Table of band gaps for crystals of two elements

Calculations with G0W0@LDA, carried out in ABINIT, gave the band gaps of 15 crystals of two elements shown in the table. These calculations were performed on structures previously relaxed with PBE. Unlike the other columns, the mean atomic mass was derived from the chemical formula rather than from the calculations.

| crystal | mean atomic mass (u) | band gap (eV) |
|---|---|---|
| CsF (rock salt) | 75.95 | 8.2 |
| MgO (P6_3/mmc) | 20.15 | 5.8 |
| RbF (rock salt) | 52.23 | 9.1 |
| GaN (wurtzite) | 41.87 | 2.9 |
| KH (rock salt) | 20.05 | 5.9 |
| GaN (zinc blende) | 41.87 | 2.7 |
| BaS (NiAs type) | 84.70 | 3.8 |
| MgF2 (rutile) | 20.77 | 11.5 |
| CuI (wurtzite) | 95.22 | 2.0 |
| GaP (wurtzite) | 50.35 | 2.0 |
| MgTe (wurtzite) | 75.95 | 3.4 |
| CsCl (rock salt) | 84.18 | 7.5 |
| CuCl (wurtzite) | 49.50 | 1.6 |
| CdSe (wurtzite) | 95.69 | 1.0 |
| CsBr (rock salt) | 106.41 | 6.6 |

The band gap and the mean atomic mass did not show any consistent trend with respect to each other in this set. Of the crystals in the table, MgF2 had the largest band gap (11.5 eV) and CdSe the smallest band gap (1.0 eV). In the series CsF 8.2 eV, CsCl 7.5 eV, CsBr 6.6 eV, where only one element changed down a group, the band gap decreased at each step. Grouping the crystals showed that the 3 that contain fluorine had an average band gap of 9.6 eV, while the remaining ones had an average of 3.8 eV.